Here we look at 6 crystals with the half-Heusler structure that contain phosphorus. Their band gap, maximum zone-centre phonon frequency without LO shift and minimum optical phonon frequency, given in the table, come from calculations with PBEsol carried out in CP2K 2026.2.

```
crystal	band gap (eV)	max. phonon at Γ, no LO shift (cm⁻¹)	min. optical phonon at Γ (cm⁻¹)
LiZnP	1.201	375	238
YPtP	0.000	232	145
ZnCuP	0.000	220	123
CaAuP	0.000	238	120
VFeP	0.272	380	307
NbFeP	0.422	327	296
```

There is a general tendency for the band gap to be larger in crystals whose maximum zone-centre phonon frequency without LO shift is higher, even if not every pair follows it. VFeP and LiZnP go against this tendency. VFeP has the higher maximum zone-centre phonon frequency without LO shift (380 cm⁻¹ against 375 cm⁻¹), yet its band gap is smaller: 0.272 eV against 1.201 eV. The crystals LiZnP and VFeP have nearly the same maximum zone-centre phonon frequency without LO shift, 375 cm⁻¹ and 380 cm⁻¹, yet their band gap differs clearly: 1.201 eV against 0.272 eV.